A look at Young's modulus, elastic constant C11 and formation energy in crystals of two elements

The table below lists the Young's modulus, elastic constant C11 and formation energy of 7 crystals of two elements, all calculated with PBE+D3 in VASP.

| crystal | structure | Young's modulus (GPa) | C11 (GPa) | formation energy (eV/atom) |
|---|---|---|---|---|
| SiC | zinc blende | 442.00 | 391.5 | -0.29 |
| SiC | wurtzite | 437.76 | 504.4 | -0.28 |
| SiC | P6_3mc | 440.23 | 497.5 | -0.29 |
| MgTe | rock salt | 83.29 | 99.8 | -0.86 |
| Mg3P2 | P-3m1 | 81.26 | 122.7 | -0.71 |
| ZnSe | zinc blende | 73.55 | 86.8 | -0.70 |
| BP | zinc blende | 374.34 | 347.2 | -0.46 |

Here elastic constant C11 and Young's modulus go hand in hand. Where the elastic constant C11 is higher, the Young's modulus is usually higher too. The trend does not hold for SiC (wurtzite) and SiC (zinc blende). With 504.4 GPa against 391.5 GPa, SiC (wurtzite) is the one whose elastic constant C11 is higher, but its Young's modulus is lower (437.76 GPa against 442.00 GPa).